Crystals that contain tin: calculated elastic constant C12 and density of states near the Fermi level

We calculated the elastic constant C12 and density of states near the Fermi level of 9 crystals that contain tin with PBEsol as implemented in VASP, and the table that follows reports the values obtained.

| crystal | structure | C12 (GPa) | DOS within 0.2 eV of the Fermi level (states/eV per atom) |
|---|---|---|---|
| Si3Ge2Sn | P3m1 | 39.7 | 0.096 |
| Sc3SnC | Pm-3m | 42.8 | 0.486 |
| SiSn | P-3m1 | 46.1 | 0.301 |
| Zn3Sn | Cu3Au type | 53.0 | 0.372 |
| Au3Sn | Cu3Au type | 119.6 | 0.364 |
| TiFe2Sn | Heusler | 129.8 | 0.262 |
| MnNi2Sn | Heusler | 154.6 | 0.652 |
| MnRu2Sn | Heusler | 179.4 | 0.750 |
| CoRu2Sn | Heusler | 186.3 | 1.623 |

Crystals with a higher elastic constant C12 tend to have a higher density of states near the Fermi level as well, although the trend is not strict. An exception to the trend appears when TiFe2Sn is compared with Sc3SnC. The elastic constant C12 of TiFe2Sn, 129.8 GPa, is higher than that of Sc3SnC, 42.8 GPa, and still its density of states near the Fermi level is lower, 0.262 states/eV per atom against 0.486 states/eV per atom. The density of states near the Fermi level spans a range from 0.096 states/eV per atom for Si3Ge2Sn up to 1.623 states/eV per atom for CoRu2Sn.